This table gives calculated values of the distance to the site's neighbours, substitution energy and change in volume per atom for 12 boron-doped crystals. The calculations used PET-MAD-S 1.6 and were carried out in UPET.

```
crystal   crystal structure                     defect  mean distance to neighbours (Å)  substitution energy (eV)  change in volume (%)
YC2                  I4/mmm  B-doped, cell of 24 atoms                            1.400                       0.6                   1.0
WMo3N4                P-6m2  B-doped, cell of 32 atoms                            2.191                       0.3                   0.9
Nb5C2N3               P-6m2  B-doped, cell of 40 atoms                            2.275                       1.0                   0.6
Ge3Sn2C                P3m1  B-doped, cell of 24 atoms                            2.049                      -1.3                   0.5
WSi2C3                 P3m1  B-doped, cell of 48 atoms                            1.915                       2.0                   1.0
SiGeO4                 Cmmm  B-doped, cell of 48 atoms                            1.972                       5.5                   1.2
Si4Ge5Sn              I-4m2  B-doped, cell of 30 atoms                            2.144                       0.8                  -2.8
NbN               NiAs type  B-doped, cell of 36 atoms                            2.214                       1.5                   0.8
Si2GeC                  R3m  B-doped, cell of 28 atoms                            2.070                      -1.1                   1.0
Hf2TiC3              I4/mmm  B-doped, cell of 30 atoms                            2.329                       1.5                   0.7
TiTaAl8                P2/m  B-doped, cell of 40 atoms                            2.875                       1.5                  -0.8
Hf4CN3                Pm-3m  B-doped, cell of 32 atoms                            2.294                       0.8                   0.9
```

Among the crystals in the table, B-doped SiGeO4 has the highest substitution energy, at 5.5 eV, and B-doped Ge3Sn2C has the lowest substitution energy, at -1.3 eV. In the present set, the substitution energy offers no clear indication of the change in volume per atom. The defect energies apply to neutral defects and are referenced to atoms exchanged with the pure elements.